Using MACE with MACE-MPA-0, I calculated the bulk modulus, maximum zone-centre phonon frequency without LO shift and Young's modulus of 15 crystals of space group Pmc2_1, and these are the values.

| crystal | bulk modulus (GPa) | max. phonon at Γ, no LO shift (cm⁻¹) | Young's modulus (GPa) |
|---|---|---|---|
| CoIrSi2 | 187 | 412 | 223.84 |
| CoPtSi2 | 187 | 392 | 221.18 |
| CoPtSiGe | 175 | 362 | 198.22 |
| ZrTaSi2 | 173 | 402 | 254.09 |
| PdIrSi2 | 170 | 374 | 193.46 |
| NiIrSiGe | 169 | 373 | 181.47 |
| ZrNbSi2 | 169 | 385 | 245.85 |
| TiIrSi2 | 166 | 422 | 108.46 |
| ScTaGa2Ni2 | 137 | 262 | 126.11 |
| ZrVSi2 | 132 | 434 | 207.15 |
| AlNi2As | 120 | 309 | 118.48 |
| AlBAsN | 94 | 695 | 98.19 |
| InBPN | 89 | 660 | 70.41 |
| MgZnSe2 | 49 | 267 | 51.75 |
| Li2TaNbS6 | 30 | 421 | 40.76 |

AlBAsN has the highest maximum zone-centre phonon frequency without LO shift in the table (695 cm⁻¹), and ScTaGa2Ni2 has the lowest maximum zone-centre phonon frequency without LO shift (262 cm⁻¹). I find no clear link between the maximum zone-centre phonon frequency without LO shift and the bulk modulus in this set. The mean maximum zone-centre phonon frequency without LO shift is 315 cm⁻¹ for the 3 crystals that contain nickel and 436 cm⁻¹ for the remaining ones. Replacing one element by the next in its group, as in ZrVSi2 434 cm⁻¹, ZrNbSi2 385 cm⁻¹, ZrTaSi2 402 cm⁻¹, moves the maximum zone-centre phonon frequency without LO shift up and down rather than steadily. The maximum zone-centre phonon frequency without LO shift hardly separates ScTaGa2Ni2 (262 cm⁻¹) from MgZnSe2 (267 cm⁻¹), but the bulk modulus does, at 137 GPa and 49 GPa.